## The minimum direct gap and effective electron mass of crystals that contain sulfur

Using mBJ in VASP, we calculated the minimum direct gap and effective electron mass of 15 crystals that contain sulfur, and the results are collected in the table below. Before any of these values were calculated, the structures were relaxed using HSE06. The figure for mean atomic mass is no product of the calculations: the formula fixes it.

```
crystal        structure  minimum direct gap (eV)  electron mass (mₑ)  mean atomic mass (u)
GaInCu2S4          I-42m                      0.9                0.23                  55.0
Ag2HgSiTe3S           Cm                      1.0                0.19                 107.4
GaCd2AuS4          I-42m                      1.5                0.21                  77.5
Cd6SeS5            P-62m                      1.9                0.17                  76.1
Be2Cd3Se4S         I-4m2                      2.2                0.22                  70.3
GaCd2AgS4          I-42m                      2.3                0.25                  66.3
CdS          zinc blende                      2.6                0.25                  72.2
CdS                 P3m1                      2.6                0.25                  72.2
Zn4CdSe3S2           R3m                      2.7                0.22                  67.5
GeS2            P4_12_12                      3.1                0.82                  45.6
GeSnS4               I-4                      3.2                0.67                  53.3
Ca6SeS5            P-62m                      3.6                0.61                  40.0
ZnS                 P3m1                      3.7                0.27                  48.7
LiAl2AgS4            I-4                      4.1                0.34                  37.1
MgS                 P3m1                      5.1                0.34                  28.2
```

Where the effective electron mass is larger, the mean atomic mass is usually lower. One pair that breaks the pattern is GeS2 and MgS. Although GeS2 has a larger effective electron mass (0.82 mₑ, compared with 0.34 mₑ for MgS), its mean atomic mass is higher (45.6 u, compared with 28.2 u). GeS2 has the largest effective electron mass in the table, 0.82 mₑ, and Cd6SeS5 the smallest effective electron mass, 0.17 mₑ.